Calculated mean nearest-neighbour distance and formation energy of crystals that contain vanadium

The table below lists the mean nearest-neighbour distance and formation energy of 12 crystals that contain vanadium. All values were calculated with r2SCAN in VASP.

```
crystal,structure,mean nearest-neighbour distance (Å),formation energy (eV/atom)
Ti2TaVSi4Ge4,C222,2.5490,-0.349
NbVC2,Imma,2.1453,-0.587
VSnS4,Cmmm,2.4083,-0.595
VMo3N4,P-3m1,2.1345,-0.725
V3B2,P4/mbm,2.0829,-0.791
Zr3VRuMoSi3,Pm,2.5992,-0.814
Ta3Nb2VN6,P3,2.0696,-1.328
HfTiVN3,P3m1,2.1340,-1.688
V2O5,Pmmn,1.6969,-2.485
V3MoO8,C2/m,1.9364,-2.539
HfTa2VO8,C222,1.9989,-3.159
HfVO4,P2_12_12,1.9231,-3.241
```

Crystals with a higher formation energy tend to have a larger mean nearest-neighbour distance as well, though the trend has exceptions. A case that breaks the pattern is NbVC2. Its formation energy of -0.587 eV/atom is higher than the -0.814 eV/atom of Zr3VRuMoSi3, and yet its mean nearest-neighbour distance, at 2.1453 Å, is smaller than the 2.5992 Å of Zr3VRuMoSi3. There is also an exception in V2O5 relative to HfTa2VO8. Its formation energy of -2.485 eV/atom is higher than the -3.159 eV/atom of HfTa2VO8, but its mean nearest-neighbour distance of 1.6969 Å is smaller than HfTa2VO8's 1.9989 Å. At -0.349 eV/atom, Ti2TaVSi4Ge4 tops the table in formation energy, while HfVO4 sits at the bottom with -3.241 eV/atom. A mean formation energy of -2.856 eV/atom is found for the 4 crystals that contain oxygen, against -0.860 eV/atom for the remaining ones.